# Crystals of three elements: Young's modulus and Fermi velocity

The table below holds calculated values of Young's modulus and Fermi velocity for 13 crystals of three elements. All of them come from PBEsol runs in GPAW.

```json
[
  {"crystal": "TiWN (P3m1)", "Young's modulus (GPa)": 367, "mean Fermi velocity (×10⁵ m/s)": 5.46},
  {"crystal": "TaVP2 (Imm2)", "Young's modulus (GPa)": 298, "mean Fermi velocity (×10⁵ m/s)": 2.60},
  {"crystal": "V2GeC (R3m)", "Young's modulus (GPa)": 290, "mean Fermi velocity (×10⁵ m/s)": 3.14},
  {"crystal": "AlCoCu2 (P4/mmm)", "Young's modulus (GPa)": 207, "mean Fermi velocity (×10⁵ m/s)": 3.47},
  {"crystal": "TiPtSi (half-Heusler)", "Young's modulus (GPa)": 193, "mean Fermi velocity (×10⁵ m/s)": 1.86},
  {"crystal": "AlCu2Pt (P-3m1)", "Young's modulus (GPa)": 179, "mean Fermi velocity (×10⁵ m/s)": 6.08},
  {"crystal": "AlGaNi2 (Heusler)", "Young's modulus (GPa)": 168, "mean Fermi velocity (×10⁵ m/s)": 7.18},
  {"crystal": "ZrZn2In (P4/mmm)", "Young's modulus (GPa)": 164, "mean Fermi velocity (×10⁵ m/s)": 6.14},
  {"crystal": "AlGaCu (half-Heusler)", "Young's modulus (GPa)": 122, "mean Fermi velocity (×10⁵ m/s)": 11.84},
  {"crystal": "Li2AlRh (F-43m)", "Young's modulus (GPa)": 102, "mean Fermi velocity (×10⁵ m/s)": 7.75},
  {"crystal": "Li2AlPd (F-43m)", "Young's modulus (GPa)": 89, "mean Fermi velocity (×10⁵ m/s)": 8.42},
  {"crystal": "ScGaAg2 (Heusler)", "Young's modulus (GPa)": 62, "mean Fermi velocity (×10⁵ m/s)": 6.40},
  {"crystal": "Li2AlAg (Heusler)", "Young's modulus (GPa)": 54, "mean Fermi velocity (×10⁵ m/s)": 10.48}
]
```

The table shows a tendency for the Young's modulus to decrease as the Fermi velocity increases. Compare TiWN with TiPtSi: TiWN has the higher Fermi velocity (5.46 ×10⁵ m/s versus 1.86 ×10⁵ m/s) but the higher Young's modulus (367 GPa versus 193 GPa). AlGaCu and ScGaAg2 also break the tendency: AlGaCu has the higher Fermi velocity (11.84 ×10⁵ m/s against 6.40 ×10⁵ m/s), yet its Young's modulus is higher than that of ScGaAg2 (122 GPa against 62 GPa). The 3 crystals that contain lithium have a mean Young's modulus of 82 GPa, the others one of 205 GPa. The Young's modulus ranges from 54 GPa for Li2AlAg to 367 GPa for TiWN.